For 19 elemental crystals, we calculated the bulk modulus, linear thermal expansion coefficient at 300 K and mean nearest-neighbour distance with PET-OMAD-S as implemented in UPET 0.3.1.

| crystal | bulk modulus (GPa) | linear thermal expansion at 300 K (×10⁻⁶/K) | mean nearest-neighbour distance (Å) |
|---|---|---|---|
| Ir (fcc) | 385.71 | 6.95 | 2.707 |
| Re (fcc) | 367.62 | 8.15 | 2.744 |
| Ru (fcc) | 326.87 | 7.36 | 2.664 |
| Ru (hcp) | 325.69 | 5.77 | 2.630 |
| Pt (fcc) | 263.56 | 9.47 | 2.768 |
| Pd (P6_3/mmc) | 198.39 | 11.52 | 2.730 |
| Pd (R-3m) | 197.28 | 11.25 | 2.726 |
| Au (P6_3/mmc) | 161.81 | 16.26 | 2.865 |
| Nb (Fd-3m) | 158.92 | 7.21 | 2.839 |
| Cu (fcc) | 152.10 | 15.73 | 2.520 |
| Cu (P6_3/mmc) | 152.03 | 15.56 | 2.519 |
| Zr (hcp) | 87.54 | 6.70 | 3.148 |
| Al (fcc) | 81.56 | 17.54 | 2.839 |
| Ga (Cmce) | 56.81 | 20.82 | 2.483 |
| In (Cmce) | 39.43 | 21.16 | 2.843 |
| Bi (R-3m) | 34.24 | 10.79 | 3.078 |
| Ca (fcc) | 17.70 | 20.96 | 3.855 |
| Ba (fcc) | 6.69 | 21.82 | 4.360 |
| Ba (hcp) | 6.62 | 22.24 | 4.352 |

A larger linear thermal expansion coefficient at 300 K generally goes with a lower bulk modulus, although not in every case. The tendency does not hold for Pd (P6_3/mmc) and Zr. Although Pd (P6_3/mmc) has a larger linear thermal expansion coefficient at 300 K, 11.52 ×10⁻⁶/K compared with 6.70 ×10⁻⁶/K, its bulk modulus of 198.39 GPa is higher than the 87.54 GPa of Zr. A further exception is found for Au relative to Bi. Its linear thermal expansion coefficient at 300 K of 16.26 ×10⁻⁶/K is larger than the value of 10.79 ×10⁻⁶/K for Bi. Its bulk modulus, however, is higher, at 161.81 GPa compared with 34.24 GPa.